**Films that contain aluminium compared by electron affinity and band gap**

For 15 films that contain aluminium we have calculated the electron affinity and band gap with PBEsol, using VASP 6.6.1, and the results are collected in the following table.

```
crystal             crystal structure                     film  electron affinity (eV)  band gap (eV)
Al3AsP2(100)                     Imm2                    5.9 Å                     5.2           0.30
AlGaSbAs(11-20)                     –   8 Å, Sb at the surface                     4.2           0.42
Al2InAsP2(100)                   Imm2                    6.0 Å                     5.0           0.44
Sc3AlIn2N6(100)                  C2/m                    9.5 Å                     3.6           0.46
AlIn2Sb2P(010)                   Imm2                    4.4 Å                     4.0           0.59
Al2GaP2N(11-20)                  P3m1                    5.5 Å                     4.7           0.63
AlGa3As3P(010)                     Cm                    7.9 Å                     4.2           0.99
Y2AlInN4(11-20)                  P3m1                    7.2 Å                     2.6           1.23
Al5GaSeC3S2(10-10)                  –  10 Å, Ga at the surface                     3.6           1.44
Al2GaInN4(010)                     Cm                    6.4 Å                     4.1           1.61
Sc3AlInN5(010)                     Cm                    4.5 Å                     2.3           1.76
CaAlInO4(11-20)                   R3m                    8.5 Å                     3.0           1.95
YAl2N3(110)                    Cmc2_1                   10.0 Å                     1.7           2.07
Al3GaP4(010)                       Cm                    3.9 Å                     3.9           2.09
LiAlS2(11-20)                     R3m                    7.5 Å                     3.6           2.50
```

In most cases, a crystal with a larger electron affinity has a smaller band gap, though this should be read as a tendency rather than a strict rule. Looking closely, Al3GaP4(010) and Y2AlInN4(11-20) do not fit the pattern. The electron affinity is 3.9 eV for Al3GaP4(010) and 2.6 eV for Y2AlInN4(11-20), while the band gap is 2.09 eV for Al3GaP4(010) and 1.23 eV for Y2AlInN4(11-20), so the band gap of Al3GaP4(010) is larger. The band gap ranges from 0.30 eV for Al3AsP2(100) up to 2.50 eV for LiAlS2(11-20). For the 4 crystals that contain arsenic, the mean band gap is 0.54 eV, and for all the others it is 1.48 eV.